## Results for point defects in crystals that contain zirconium: distance to the site's neighbours, change in volume per atom and density of states near the Fermi level

Every value in the table below is a calculated one: GPAW was used with PBEsol to obtain the distance to the site's neighbours, change in volume per atom and density of states near the Fermi level of 9 point defects in crystals that contain zirconium.

<table>
<tr><th>crystal</th><th>crystal structure</th><th>defect</th><th>mean distance to neighbours (Å)</th><th>change in volume (%)</th><th>DOS within 0.4 eV of the Fermi level (states/eV per atom)</th></tr>
<tr><td>ZrTiC2</td><td>R-3m</td><td>Sc-doped, cell of 28 atoms</td><td>2.266</td><td>1.4</td><td>0.180</td></tr>
<tr><td>ZrHf2C3</td><td>P2/m</td><td>8.33% B</td><td>2.357</td><td>0.8</td><td>0.178</td></tr>
<tr><td>Zr2Ag</td><td>I4/mmm</td><td>11.1% In</td><td>3.056</td><td>0.6</td><td>0.836</td></tr>
<tr><td>Sc2ZrAs2Se2</td><td>Pmmm</td><td>25% Sn, +4.5% biaxial strain in the (010) plane</td><td>2.897</td><td>0.6</td><td>0.330</td></tr>
<tr><td>ZrTi3Si8</td><td>Cm</td><td>Nb-doped, cell of 24 atoms</td><td>2.685</td><td>0.5</td><td>0.310</td></tr>
<tr><td>ZrHfMo4</td><td>F-43m</td><td>25% W</td><td>2.667</td><td>0.5</td><td>0.564</td></tr>
<tr><td>ZrHf2C2N</td><td>P3m1</td><td>25% Sn, +2.4% biaxial strain in the (0001) plane</td><td>2.383</td><td>0.4</td><td>0.227</td></tr>
<tr><td>ZrTiSi2</td><td>Pmn2_1</td><td>12.5% Ta</td><td>2.654</td><td>0.1</td><td>0.364</td></tr>
<tr><td>ZrTa2C3</td><td>C2/m</td><td>25% W</td><td>2.227</td><td>−1.4</td><td>0.315</td></tr>
</table>

A larger distance to the site's neighbours and a higher density of states near the Fermi level tend to go together in these crystals, even if not every crystal fits the pattern. One exception is worth pointing out: ZrHf2C3 with 8.33% B has a larger distance to the site's neighbours than ZrTa2C3 with 25% W (2.357 Å against 2.227 Å), but its density of states near the Fermi level is lower, 0.178 states/eV per atom compared with 0.315 states/eV per atom. Sc2ZrAs2Se2 with 25% Sn and ZrHfMo4 with 25% W likewise do not follow this pattern. With 2.897 Å, Sc2ZrAs2Se2 with 25% Sn has a larger distance to the site's neighbours than ZrHfMo4 with 25% W, which has 2.667 Å, but the density of states near the Fermi level of Sc2ZrAs2Se2 with 25% Sn (0.330 states/eV per atom) is lower than that of ZrHfMo4 with 25% W (0.564 states/eV per atom). Taking the mean density of states near the Fermi level of the 4 crystals that contain carbon gives 0.225 states/eV per atom, and the same mean for all the others gives 0.481 states/eV per atom.